The table lists the Drude plasma energy and basal-plane product of resistivity and mean free path of 13 crystals that contain tin, all calculated with PBEsol in the unnamed code.

```
crystal             Drude plasma energy (eV)  basal-plane product of resistivity and mean free path (×10⁻¹⁶ Ω m²)
BaSn5 (P6/mmm)                          5.35                                                               15.724
AgAuPdSn2 (P3m1)                        5.74                                                               12.058
LuAuSn (P6_3mc)                         2.14                                                               52.659
AgSn (P-3m1)                            9.15                                                                7.480
CuSn2 (CdI2 type)                       9.08                                                                7.053
CuAuSn (R-3m)                           7.07                                                                9.464
SrSn2Sb2 (P-3m1)                        3.15                                                               17.823
Ag3Sn (I4/mmm)                          6.93                                                               10.463
PtSn (P6/mmm)                           4.35                                                               17.179
CuAuPd2Sn2 (P-3m1)                      6.32                                                               10.980
PdPtSn2 (P-3m1)                         7.15                                                                8.021
NiCuSn2 (P-3m1)                         7.05                                                                8.470
Zr3Sn (I4/mmm)                          4.00                                                               11.326
```

As the Drude plasma energy goes up, the basal-plane product of resistivity and mean free path mostly goes down. Take BaSn5 and Zr3Sn: the Drude plasma energy is higher for BaSn5 (5.35 eV against 4.00 eV), but the basal-plane product of resistivity and mean free path is larger (15.724 ×10⁻¹⁶ Ω m² against 11.326 ×10⁻¹⁶ Ω m²).